For 9 crystals that contain aluminium, I calculated the minimum direct gap and electronic permittivity with PBEsol in the unnamed code. The results are in the table below.

| crystal | structure | minimum direct gap (eV) | electronic relative permittivity |
|---|---|---|---|
| Al5GaAs6 | Pmm2 | 1.321 | 10.098 |
| Al4CdAs4S | R3m | 1.451 | 8.888 |
| Mg2TaAlO6 | Fm-3m | 1.651 | 4.468 |
| Al2GaP3 | P3m1 | 2.020 | 9.047 |
| Al6AsN5 | P31m | 2.768 | 5.879 |
| ScAlO3 | Cm | 3.194 | 4.062 |
| AlI3O9 | P6_3 | 3.233 | 4.465 |
| Al2GaN3 | Cmc2_1 | 3.285 | 4.957 |
| Cs3AlF6 | Fm-3m | 6.490 | 2.333 |

Of the crystals in the table, Cs3AlF6 has the largest minimum direct gap, at 6.490 eV, and Al5GaAs6 has the smallest minimum direct gap, at 1.321 eV. There is a general tendency for the minimum direct gap to be smaller where the electronic permittivity is higher. For Al6AsN5 and Mg2TaAlO6 the tendency is reversed. The electronic permittivity is 5.879 for Al6AsN5 and 4.468 for Mg2TaAlO6, while the minimum direct gap is 2.768 eV and 1.651 eV, so that the minimum direct gap of Al6AsN5 is larger despite its higher electronic permittivity. Taking separately the 3 crystals that contain arsenic, I find a mean minimum direct gap of 1.847 eV, compared with 3.312 eV for the other crystals.